Mean nearest-neighbour distance and density calculated for crystals that contain germanium

For 8 crystals that contain germanium, the mean nearest-neighbour distance and density were calculated with PBEsol using VASP 6.6.1 and are given below. The mean atomic mass is derived from the composition and does not depend on the calculations.

\begin{tabular}{lrrr}
\hline
crystal & mean nearest-neighbour distance (Å) & mean atomic mass (u) & density (g/cm³) \\
\hline
Ti2SiGeO8 (I-4) & 1.77 & 27.04 & 4.93 \\
SrGe2PbO6 (R-3m) & 2.07 & 53.61 & 7.95 \\
Si9Ge (I-4m2) & 2.36 & 32.54 & 2.66 \\
Ni5Pd3Si2Ge6 (Pm) & 2.37 & 69.04 & 8.26 \\
Si4Ge3Sn (Pm) & 2.40 & 56.12 & 4.14 \\
Ru2W2Si7Ge (Pm) & 2.49 & 69.92 & 8.66 \\
VPd4Ge (P-6m2) & 2.54 & 91.54 & 10.51 \\
Ge3SnSe4 (R3m) & 2.69 & 81.56 & 5.79 \\
\hline
\end{tabular}

The highest density belongs to VPd4Ge (10.51 g/cm³). The lowest belongs to Si9Ge (2.66 g/cm³). As a tendency, the mean atomic mass is higher for the crystals with a higher density. The tendency fails for Ni5Pd3Si2Ge6 and Ge3SnSe4. Although Ni5Pd3Si2Ge6 has the higher density, 8.26 g/cm³ against 5.79 g/cm³, its mean atomic mass of 69.04 u is lower than the 81.56 u of Ge3SnSe4. Density is mean atomic mass over volume per atom, so the larger volume per atom of Ge3SnSe4 (23.4 Å³, against 13.9 Å³ for Ni5Pd3Si2Ge6) makes it the less dense crystal even though its atoms are heavier. Averaged over the 5 crystals that contain silicon, the density is 5.73 g/cm³, compared with 8.08 g/cm³ for the rest.